## Table of minimum direct gaps for crystals of space group I4mm

The table lists the minimum direct gaps of 8 crystals of space group I4mm, calculated with B3LYP in VASP 6.6.1. The geometries were taken from a prior relaxation with PBEsol. Mean atomic masses are derived from the formulas, not from the calculations.

<table>
<tr><th>crystal</th><th>mean atomic mass (u)</th><th>minimum direct gap (eV)</th></tr>
<tr><td>TaVO5</td><td>45</td><td>1.687</td></tr>
<tr><td>TaNbO5</td><td>51</td><td>3.037</td></tr>
<tr><td>TaSbO5</td><td>55</td><td>4.034</td></tr>
<tr><td>Na2SiI5Br</td><td>88</td><td>1.381</td></tr>
<tr><td>K2SiI5Br</td><td>91</td><td>1.228</td></tr>
<tr><td>Rb2SiI5Br</td><td>101</td><td>1.262</td></tr>
<tr><td>Cs2SiI5Br</td><td>112</td><td>1.350</td></tr>
<tr><td>Tl2SiI5Br</td><td>128</td><td>1.027</td></tr>
</table>

- Extremes of minimum direct gap: maximum 4.034 eV (TaSbO5), minimum 1.027 eV (Tl2SiI5Br).
- Crystals with a higher mean atomic mass tend to have a smaller minimum direct gap.
- The trend does not hold for TaSbO5 relative to TaVO5: mean atomic mass 55 u against 45 u, minimum direct gap 4.034 eV against 1.687 eV. The crystal with the higher mean atomic mass thus has the larger minimum direct gap.
- For the 3 members that contain oxygen, the mean minimum direct gap is 2.919 eV. For all other members it is 1.250 eV.
- Replacing one element by the next heavier member of its group does not move the minimum direct gap consistently in one direction (Na2SiI5Br 1.381 eV, K2SiI5Br 1.228 eV, Rb2SiI5Br 1.262 eV, Cs2SiI5Br 1.350 eV).